For 14 point defects in crystals that contain gallium, the maximum shift of a host atom and defect formation energy were calculated with MACE-MPA-0 using MACE. The results are collected in the following table.

| crystal | crystal structure | defect | max. shift of a host atom (Å) | defect formation energy (eV) |
|---|---|---|---|---|
| GaP | zinc blende | P interstitial, cell of 33 atoms | 1.000 | 4.1 |
| MnGa4 | Im-3m | Mn interstitial, cell of 31 atoms | 0.127 | 0.3 |
| Ga3AlN4 | Amm2 | N vacancy (next to 4 Ga), cell of 31 atoms | 0.119 | 3.3 |
| GaBi | zinc blende | O interstitial, cell of 33 atoms | 0.737 | -1.3 |
| Sc3AlGa2N6 | Cm | Ga vacancy (site 2 of 2), cell of 35 atoms | 0.288 | 3.8 |
| GaIn3As4 | P-43m | In-on-As antisite, cell of 32 atoms | 0.148 | 1.5 |
| Al2Ga3InN6 | R3 | N vacancy (site 1 of 4), cell of 23 atoms | 0.149 | 3.6 |
| GaSb | zinc blende | Ar interstitial, cell of 33 atoms | 0.038 | 1.1 |
| MgGa2O4 | R3m | Mg vacancy (4-fold site), cell of 27 atoms | 0.139 | 8.6 |
| Ga2InAs3 | Pmm2 | Ga-on-In antisite, cell of 24 atoms | 0.133 | -0.2 |
| Ga2CdO4 | spinel | O vacancy, cell of 27 atoms | 0.587 | 4.1 |
| Ga3In2As4P | R3m | Ga vacancy (site 1 of 3), cell of 29 atoms | 0.309 | 2.5 |
| Ga2PN | P3m1 | P-on-N antisite, −4.5% biaxial strain in the (0001) plane, cell of 36 atoms | 0.339 | 0.0 |
| Al4Ga4As5P3 | Pm | Al-on-As antisite (site 1 of 5), cell of 32 atoms | 0.116 | 2.3 |

Comparing the columns for defect formation energy and maximum shift of a host atom reveals no consistent trend. Of all crystals listed, the Mg vacancy in MgGa2O4 shows the highest defect formation energy (8.6 eV). At the other end of the range stands the O interstitial in GaBi, with -1.3 eV.